# Point defects in crystals that contain oxygen: calculated defect formation energy and gap between filled and empty levels

Calculations with PBEsol, carried out in VASP, provide the defect formation energy and gap between filled and empty levels of the 15 point defects in crystals that contain oxygen listed below.

\begin{tabular}{lrrrr}
\hline
crystal & crystal structure & defect & defect formation energy (eV) & gap between filled and empty levels (eV) \\
\hline
Nb2SeCO2 & P2\_1 & Nb vacancy (next to 2 C and 2 O), cell of 23 atoms & 3.7 & 0.00 \\
NaCoO2 & R-3m & O interstitial, cell of 29 atoms & 1.8 & 0.83 \\
ZrHf3O8 & I-42m & O interstitial, cell of 25 atoms & 1.9 & 4.12 \\
Zn2Al3GaO8 & Cm & Al-on-Zn antisite (site 1 of 2), cell of 28 atoms & -2.0 & 0.00 \\
NiP2O6 & P-31m & O vacancy, cell of 26 atoms & 5.1 & 0.25 \\
ScFeO3 & R32 & O vacancy (next to 2 Fe and 2 Sc), cell of 39 atoms & 4.3 & 0.03 \\
AlGa3GeO8 & Cm & O vacancy (site 5 of 8), cell of 25 atoms & 5.8 & 1.68 \\
MgZnCdO3 & P3m1 & Mg-on-Zn antisite (site 2 of 2), cell of 36 atoms & -2.5 & 0.40 \\
NaClO4 & Cmcm & O vacancy (site 2 of 2), cell of 35 atoms & 0.4 & 5.32 \\
Zn2SiO4 & I-42d & H interstitial, cell of 29 atoms & 1.7 & 0.00 \\
La2Ti2SiO9 & C2/m & Si-on-Ti antisite (site 1 of 2), cell of 28 atoms & 1.1 & 2.91 \\
AlInO3 & C2/m & Al-on-In antisite, cell of 30 atoms & -3.2 & 2.41 \\
HfTiO4 & P2\_12\_12 & O vacancy (next to 2 Hf and 1 Ti), cell of 23 atoms & 6.2 & 0.26 \\
Ta2O5 & Pbam & O vacancy (site 3 of 3), cell of 27 atoms & 6.4 & 0.93 \\
Al2SiO5 & Pnnm & O vacancy (site 2 of 4), cell of 31 atoms & 5.8 & 3.85 \\
\hline
\end{tabular}

- Within this set of crystals, the defect formation energy shows no evident dependence on the gap between filled and empty levels.
- The highest defect formation energy in the table belongs to the O vacancy in Ta2O5 (6.4 eV). The lowest belongs to the Al-on-In antisite in AlInO3 (−3.2 eV).
- For the 3 crystals in the table that contain zinc, the mean defect formation energy amounts to −0.9 eV. The remaining crystals average 3.3 eV.

The defects are treated as neutral, and the energies are referenced to the pure elements as the source and sink of atoms.